Calculations with VASP at the r2SCAN+rVV10 level furnish the volume per atom and density of the 14 crystals that contain lanthanum collected in the following table. The mean atomic mass depends only on the formula and is therefore not a calculated quantity.

```
crystal               volume per atom (Å³)  mean atomic mass (u)  density (g/cm³)
LaRh3B (Pm-3m)                      15.364                    92              9.9
LaBi (rock salt)                    36.514                   174              7.9
LaN (rock salt)                     18.492                    76              6.9
BaLaAlO4 (I4mm)                     13.441                    52              6.5
LaAgO3 (P6_3cm)                     15.220                    59              6.4
LaTiNO2 (I2_12_12_1)                12.223                    47              6.3
LaAl2BiO6 (P-3m1)                   13.091                    50              6.3
LaSb (rock salt)                    34.900                   130              6.2
LaYO3 (P3m1)                        14.853                    55              6.2
LaAs (rock salt)                    29.489                   107              6.0
LaYAl2O6 (Imm2)                     10.465                    38              6.0
SrLaAlO4 (I4mm)                     12.578                    45              6.0
LaP (rock salt)                     27.671                    85              5.1
LaGa6 (Pm-3m)                       27.777                    80              4.8
```

Of the crystals in the table, LaBi has the largest volume per atom, at 36.514 Å³, and LaYAl2O6 the smallest, at 10.465 Å³. Taken as a whole, the table shows the volume per atom increasing with the mean atomic mass, albeit not in every case. Compare LaRh3B with LaGa6. With 92 u against 80 u, LaRh3B has a higher mean atomic mass, yet its volume per atom of 15.364 Å³ is smaller than the 27.777 Å³ of LaGa6. If one separates the 7 crystals that contain oxygen from the others, the mean volume per atom is 13.124 Å³ in the first group and 27.172 Å³ in the second.